Below are band gaps for 7 crystals that contain phosphorus. They come from calculations with LDA, carried out in GPAW 26.7.0 with local orbitals. The crystal structures had been relaxed with r2SCAN+D3(BJ) before these calculations. The mean atomic mass needs no calculation, since it follows from the formula of each crystal.

\begin{tabular}{lrr}
\hline
crystal & band gap (eV) & mean atomic mass (u) \\
\hline
ZrTiP2Cl2 (Pm) & 1.44 & 45 \\
P4S5 (P2\_1/m) & 2.09 & 32 \\
WMoP2I2 (Pmc2\_1) & 0.00 & 99 \\
TiSiP2I2 (Pm) & 0.00 & 65 \\
CdPSe3 (R-3) & 0.96 & 76 \\
TiPBr (P3m1) & 1.21 & 53 \\
PI5 (P4/nmm) & 0.00 & 111 \\
\hline
\end{tabular}

Averaged over the 3 crystals that contain iodine, the band gap is 0.00 eV. For the rest it is 1.42 eV. In most pairs of crystals, the one with the larger band gap has the lower mean atomic mass. For CdPSe3 and TiSiP2I2 the order is different: CdPSe3 has the larger band gap (0.96 eV versus 0.00 eV), while its mean atomic mass (76 u) is higher than that of TiSiP2I2 (65 u).

Some of these crystals exist only on paper, and calculations of this kind cannot show whether all of them can be made.